## Crystals of space group P3m1 compared by effective hole mass, effective electron mass and band gap

Here we collect the effective hole mass, effective electron mass and band gap of 14 crystals of space group P3m1. Every value was calculated with TASK, using VASP 6.6.1. The structures used here come from an earlier relaxation with r2SCAN.

```
crystal      hole mass (mₑ)  electron mass (mₑ)  band gap (eV)
AlIn5As3P3              0.2               0.096            1.4
AlGaSbAs                0.2               0.099            0.4
Al2GaSbAs2              0.2               0.104            0.8
AlIn2AsP2               0.3               0.142            2.2
Zn3Hg3Se2S4             0.4               0.144            1.3
Zn3Cd3Se2S4             0.5               0.206            2.7
Zn3HgS4                 0.6               0.241            2.1
MgCd2Se2S               0.6               0.246            1.4
Mg3Zn3Se2S4             0.5               0.278            3.4
Si5Sn                   0.2               0.284            0.5
AlGa5As2P4              0.2               0.287            1.1
MgPb2Se2S               0.3               0.297            1.3
LiInTe2                 0.4               0.416            1.2
TiZnN2                  0.4               1.717            1.6
```

On the whole, crystals with a larger effective hole mass also have a larger band gap, though not every pair follows this. MgCd2Se2S goes against this: its effective hole mass is larger than that of AlIn2AsP2 (0.6 mₑ against 0.3 mₑ), yet its band gap is smaller (1.4 eV against 2.2 eV).

The band gap ranges from 0.4 eV for AlGaSbAs up to 3.4 eV for Mg3Zn3Se2S4. If we split the table, the 5 crystals that contain zinc come to a mean band gap of 2.2 eV, against 1.1 eV for all others.